### Crystals of space group Cmmm that contain chlorine: band gap, mean nearest-neighbour distance and lattice parameter c

The table lists the band gap, mean nearest-neighbour distance and lattice parameter c of 9 crystals of space group Cmmm that contain chlorine, all calculated with PBE in CP2K. With PBE, calculated band gaps usually come out smaller than measured values.

\begin{tabular}{lrrr}
\hline
crystal & band gap (eV) & mean nearest-neighbour distance (Å) & c (Å) \\
\hline
Cs4Br3Cl & 4.22 & 3.761 & 4.37 \\
Tl4Br3Cl & 2.00 & 3.458 & 4.03 \\
K4Br3Cl & 3.91 & 3.427 & 3.99 \\
In4Br3Cl & 1.13 & 3.414 & 3.98 \\
CuBiCl4 & 0.90 & 2.627 & 3.87 \\
Sr2Cl2O & 3.45 & 2.729 & 3.50 \\
BiSbN2Cl2 & 0.00 & 2.382 & 3.30 \\
NbBiN2Cl2 & 0.00 & 2.265 & 3.21 \\
TaBiN2Cl2 & 0.00 & 2.242 & 3.20 \\
\hline
\end{tabular}

Similar mean nearest-neighbour distances did not mean similar band gaps. K4Br3Cl and In4Br3Cl had mean nearest-neighbour distances of 3.427 Å and 3.414 Å but band gaps of 3.91 eV and 1.13 eV. In most cases, a larger mean nearest-neighbour distance went with a larger band gap. The tendency did not hold for Tl4Br3Cl and K4Br3Cl. Tl4Br3Cl had a mean nearest-neighbour distance of 3.458 Å and a band gap of 2.00 eV, while K4Br3Cl had 3.427 Å and 3.91 eV, so the larger mean nearest-neighbour distance came with the smaller band gap.